# Minimum direct gap, bulk modulus and maximum zone-centre phonon frequency without LO shift across crystals of two elements

The following table collects calculated values of the minimum direct gap, bulk modulus and maximum zone-centre phonon frequency without LO shift for 6 crystals of two elements. Each value was obtained with optB86b-vdW, as implemented in VASP.

```
crystal             minimum direct gap (eV)  bulk modulus (GPa)  max. phonon at Γ, no LO shift (cm⁻¹)
AlN (zinc blende)                       4.1               198.8                                   649
AlP (zinc blende)                       3.2                85.2                                   432
AlAs (zinc blende)                      1.9                69.9                                   351
WS2 (P6_3/mmc)                          1.8                59.2                                   433
AlSb (zinc blende)                      1.4                51.8                                   309
CdSe (zinc blende)                      0.4                49.2                                   163
```

Every crystal holds the same rank in bulk modulus as in minimum direct gap. The bulk modulus ranges from 49.2 GPa for CdSe to 198.8 GPa for AlN. The series AlN 198.8 GPa, AlP 85.2 GPa, AlAs 69.9 GPa, AlSb 51.8 GPa shows the bulk modulus decreasing steadily as one element moves down its group.